The table below lists Poisson's ratio and Young's modulus for 8 crystals of space group Cm. These are calculated values, obtained with PET-OMat-S+D3(BJ) using UPET 0.3.1.

| crystal | Poisson's ratio | Young's modulus (GPa) |
|---|---|---|
| MoTeSe | 0.2512 | 81 |
| HfSeS | 0.2130 | 68 |
| Bi6Te3Se4S2 | 0.2874 | 46 |
| Ga3In5S8 | 0.2530 | 46 |
| Bi2Sb2Te3SeS2 | 0.2782 | 43 |
| MnZnTe2 | 0.3738 | 33 |
| MnHgTe2 | 0.3782 | 29 |
| MnCdTe2 | 0.3906 | 28 |

The highest Poisson's ratio in the table belongs to MnCdTe2 (0.3906), and the lowest to HfSeS (0.2130). On the whole, the Young's modulus goes down as the Poisson's ratio goes up: where the Poisson's ratio is higher, the Young's modulus is usually lower. An example that does not fit is MoTeSe against HfSeS: 0.2512 against 0.2130 in Poisson's ratio, but 81 GPa against 68 GPa in Young's modulus, so the Young's modulus of MoTeSe is higher. The 3 crystals that contain manganese have a mean Poisson's ratio of 0.3809, while the rest average 0.2566. Along MnZnTe2 0.3738, MnCdTe2 0.3906, MnHgTe2 0.3782, where one element goes down the group, the Poisson's ratio is not monotonic.